The volume per atom and band gap shown here were calculated for 9 crystals of space group P1 with the unnamed code at the PBE level. Mean atomic mass follows from the formula alone and is not a result of the calculations.

| crystal | volume per atom (Å³) | band gap (eV) | mean atomic mass (u) |
|---|---|---|---|
| MgZnBeCdTe4 | 30.3 | 1.61 | 90 |
| RbH2 | 21.2 | 3.17 | 29 |
| Be3TeF4 | 17.6 | 3.92 | 29 |
| Al4B3Sb | 14.9 | 0.00 | 33 |
| Ti2Ga3Cu3Si8 | 14.8 | 0.00 | 45 |
| Pt3RhRuOs11 | 14.5 | 0.00 | 180 |
| Ta2N | 13.6 | 0.00 | 125 |
| Ga2In3B3N8 | 11.5 | 1.22 | 39 |
| CaTa3AlSi3O16 | 10.7 | 3.14 | 40 |

Most crystals with a larger band gap have a lower mean atomic mass, with some exceptions. Compare MgZnBeCdTe4 and Al4B3Sb. With 1.61 eV, the band gap of MgZnBeCdTe4 is larger than the 0.00 eV of Al4B3Sb, yet its mean atomic mass, 90 u, is higher than 33 u.